**Point defects in crystals that contain zirconium: defect formation energy, outward shift of the neighbours, density of states near the Fermi level and maximum shift of a host atom**

We calculated the defect formation energy, outward shift of the neighbours, density of states near the Fermi level and maximum shift of a host atom of 8 point defects in crystals that contain zirconium with PBEsol, using VASP, and list them in the table.

| crystal | crystal structure | defect | defect formation energy (eV) | mean outward shift of neighbours (Å) | DOS within 0.4 eV of the Fermi level (states/eV per atom) | max. shift of a host atom (Å) |
|---|---|---|---|---|---|---|
| ZrTiN2 | R-3m | Ti-on-Zr antisite, cell of 28 atoms | 0.11 | -0.053 | 0.4 | 0.05 |
| ZrNi2 | cubic Laves | Ni-on-Zr antisite, cell of 24 atoms | -1.68 | -0.051 | 0.9 | 0.34 |
| Zr2AlC | P6_3/mmc | Al-on-Zr antisite, cell of 32 atoms | 2.10 | 0.002 | 0.4 | 0.14 |
| Zr4C3N | Pm-3m | N-on-C antisite, cell of 32 atoms | -2.18 | 0.005 | 0.2 | 0.01 |
| Zr2Nb3CN4 | Cm | Nb-on-Zr antisite (next to 6 N), cell of 30 atoms | 1.59 | 0.007 | 0.3 | 0.11 |
| Zr2Ir | I4/mcm | Zr-on-Ir antisite, cell of 24 atoms | 1.09 | 0.074 | 1.2 | 0.08 |
| ZrFe2 | cubic Laves | Zr-on-Fe antisite, cell of 24 atoms | 2.33 | 0.080 | 1.0 | 0.10 |
| ZrHf3C2N2 | Pmm2 | Hf vacancy (site 2 of 3), cell of 31 atoms | 5.54 | 0.106 | 0.2 | 0.12 |

The largest outward shift of the neighbours belongs to the Hf vacancy in ZrHf3C2N2 (0.106 Å) and the smallest to the Ti-on-Zr antisite in ZrTiN2 (-0.053 Å). Crystals with a higher defect formation energy tend to have a larger outward shift of the neighbours as well. The Ti-on-Zr antisite in ZrTiN2 and the N-on-C antisite in Zr4C3N provide a counterexample. The defect formation energy of the Ti-on-Zr antisite in ZrTiN2 is higher (0.11 eV against -2.18 eV), but the outward shift of the neighbours of the Ti-on-Zr antisite in ZrTiN2 is smaller (-0.053 Å against 0.005 Å). Here the defects carry no charge, and the energies refer to exchanging atoms with the pure elements.